## Lattice parameter a and density across a set of crystals of space group Fm-3m that contain palladium

For 6 crystals of space group Fm-3m that contain palladium, we collect here the lattice parameter a and density as calculated with PBE using VASP.

| crystal | a (Å) | density (g/cm³) |
|---|---|---|
| PdSb3 | 7.26 | 8.2 |
| Pd3Pt | 6.28 | 13.8 |
| Sc3Pd | 6.91 | 4.9 |
| PdB6 | 6.70 | 3.8 |
| Al3Pd | 6.31 | 4.9 |
| Zr2PdO6 | 7.25 | 6.7 |

We find no consistent pattern linking the density to the lattice parameter a in this table. Among these crystals, PdSb3 has the largest lattice parameter a at 7.26 Å, while Pd3Pt has the smallest at 6.28 Å.

One should expect PBE to give slightly too large volumes, and correspondingly slightly too low densities.